Listed here are 11 crystals that contain silver with their minimum direct gaps. The values were calculated with LDA, using SIESTA. Structural relaxation had been carried out earlier with r2SCAN. Mean atomic masses are derived from the formulae, not from the calculations.

| crystal | structure | minimum direct gap (eV) | mean atomic mass (u) |
|---|---|---|---|
| ZnAg2SnS4 | I-42m | 0.3 | 66.01 |
| CsAg3S2 | C2/m | 0.4 | 86.77 |
| In2CoAg3O6 | C2/m | 0.4 | 59.01 |
| TlAgS | Pnma | 0.4 | 114.77 |
| ZnAg2SnS4 | I-4 | 0.5 | 66.01 |
| TlAgTe | Pnma | 0.6 | 146.62 |
| KScAg4O4 | I-4m2 | 1.1 | 57.95 |
| GaInAg2O4 | P-3m1 | 1.1 | 58.03 |
| Ag2SO4 | Fddd | 1.4 | 44.54 |
| KInAg2F6 | Fm-3m | 2.5 | 48.36 |
| CuAgC4N6 | Amm2 | 2.5 | 25.29 |

On the whole, the minimum direct gap is smaller where the mean atomic mass is higher. Compared with ZnAg2SnS4 (I-42m), TlAgTe has the higher mean atomic mass (146.62 u against 66.01 u) and yet the larger minimum direct gap (0.6 eV against 0.3 eV). Averaged over the 5 crystals that contain sulfur, the minimum direct gap is 0.6 eV. The remaining crystals average 1.4 eV.